## Crystals of space group C2 that contain oxygen: calculated volumes per atom

For 13 crystals of space group C2 that contain oxygen, the volumes per atom were calculated with UPET at the PET-OMat-S level. The results are given in the table. The mean atomic mass was determined from the formula of each crystal, not from the calculations.

\begin{tabular}{lrr}
\hline
crystal & mean atomic mass (u) & volume per atom (Å³) \\
\hline
Cu4SiCO6 & 32.5 & 14.6 \\
TiSi2O6 & 22.2 & 15.4 \\
Si2GeO6 & 25.0 & 13.6 \\
Mg2WMoO8 & 38.0 & 13.4 \\
Ti2SiO6 & 24.4 & 18.1 \\
Ge2SnO6 & 40.0 & 15.6 \\
HfSi2O6 & 36.7 & 16.2 \\
V4WMoO16 & 33.6 & 13.5 \\
KCrAs2O7 & 32.1 & 18.6 \\
SiGe3O8 & 31.2 & 15.5 \\
Si3SnO8 & 27.6 & 16.3 \\
Hf2SnO6 & 63.5 & 23.8 \\
V2ZnCdO7 & 35.6 & 13.8 \\
\hline
\end{tabular}

The extremes of the volume per atom are given by Hf2SnO6 with 23.8 Å³ at the upper end and by Mg2WMoO8 with 13.4 Å³ at the lower end. Within this table, the mean atomic mass shows no recognisable trend with the volume per atom.